Below are the elastic constant C12 and elastic constant C13 of 19 crystals of space group P3m1 that contain cobalt. All values come from PET-OMat-S calculations run in UPET.

| crystal | C12 (GPa) | C13 (GPa) |
|---|---|---|
| TiAlCo | 49.09 | 86.3 |
| CoAuSn2 | 69.31 | 73.2 |
| AlCoAg | 90.29 | 66.0 |
| TiAl3Co | 98.08 | 55.4 |
| In2CoNi2 | 106.98 | 69.5 |
| CoCu5Ag2 | 114.19 | 82.5 |
| Co6Ni5Cu | 118.49 | 87.7 |
| CoCu4O5 | 119.36 | 107.8 |
| Ti2TaNbCo8 | 125.88 | 107.6 |
| TiTa2Co8Mo | 129.09 | 119.8 |
| TiTa3Co8 | 134.48 | 122.1 |
| Fe2Co7Pd | 140.31 | 73.0 |
| Co9Cu5 | 140.47 | 91.6 |
| CoIrRu | 143.68 | 110.3 |
| Co5Ni4Pt | 144.30 | 107.4 |
| Co5Ir5Ru2 | 148.86 | 137.0 |
| CoNi2Cu | 149.40 | 108.8 |
| Co2RuMo3Si3 | 155.09 | 145.1 |
| TaCoW | 256.87 | 141.9 |

At 256.87 GPa, the elastic constant C12 of TaCoW is the highest in the set. The elastic constant C12 of TiAlCo, 49.09 GPa, is the lowest. In general, a higher elastic constant C12 goes with a higher elastic constant C13 in this table. Compare Co5Ni4Pt and TiTa2Co8Mo: the elastic constant C12 is 144.30 GPa for Co5Ni4Pt and 129.09 GPa for TiTa2Co8Mo, so Co5Ni4Pt has the higher elastic constant C12. Its elastic constant C13 is nevertheless lower, at 107.4 GPa against 119.8 GPa.